Density, maximum zone-centre phonon frequency without LO shift, volume per atom and effective electron mass of crystals of space group I-4m2

This data set contains 7 crystals of space group I-4m2. For each, VASP 6.6.1 with PBE provides the calculated density, maximum zone-centre phonon frequency without LO shift, volume per atom and effective electron mass.

```
crystal     density (g/cm³)  max. phonon at Γ, no LO shift (cm⁻¹)  volume per atom (Å³)  electron mass (mₑ)
Hf2SiPbO8               7.9                                 896.0                 12.55                 0.6
Be2HgTe2Se              6.1                                 482.1                 24.91                 0.1
HfSi2SnO8               6.1                                 969.1                 10.99                 0.4
AlIn2N3                 5.9                                 627.2                 14.05                 0.1
MgScTe2I                4.2                                 264.1                 35.54                 0.7
AlIn2P3                 4.0                                 397.1                 24.39                 0.1
Al3Sb2As                4.0                                 341.4                 27.92                 0.1
```

A larger volume per atom generally goes with a lower maximum zone-centre phonon frequency without LO shift in this table. Compare Be2HgTe2Se with AlIn2P3: Be2HgTe2Se has a larger volume per atom (24.91 Å³ against 24.39 Å³), and still its maximum zone-centre phonon frequency without LO shift is higher (482.1 cm⁻¹ against 397.1 cm⁻¹). HfSi2SnO8 shows the smallest volume per atom (10.99 Å³), while MgScTe2I shows the largest (35.54 Å³).